Density and volume per atom for a set of crystals that contain indium

For 12 crystals that contain indium, we calculated the density and volume per atom with LDA, using VASP, and collect the results in the following table. No calculation is needed for the mean atomic mass, which follows from the formula.

```
crystal,density (g/cm³),mean atomic mass (u),volume per atom (Å³)
InAs (wurtzite),5.7,94.87,27.4
InPd (rock salt),9.7,110.62,19.0
ZnIn3 (Fm-3m),7.6,102.46,22.4
InBi (zinc blende),7.3,161.90,36.8
In3Se (Cu3Au type),7.1,105.86,24.6
InPd (CsCl type),11.0,110.62,16.7
InAs (Imm2),5.6,94.87,28.1
LiIn (Fd-3m),5.5,60.88,18.5
Ti3In (Fm-3m),6.4,64.61,16.8
In2Bi (P6_3/mmc),9.0,146.21,27.0
InP (wurtzite),4.9,72.90,24.7
InSe (R3m),5.8,96.90,27.8
```

In most cases, a higher mean atomic mass goes together with a higher density. InBi is an exception to this trend: its mean atomic mass is higher than that of InPd (rock salt) (161.90 u against 110.62 u), yet its density is lower (7.3 g/cm³ against 9.7 g/cm³). The volume per atom is 36.8 Å³ for InBi and 19.0 Å³ for InPd (rock salt). Since density is mean atomic mass over volume per atom, this larger volume makes InBi the less dense crystal even though its atoms are heavier on average.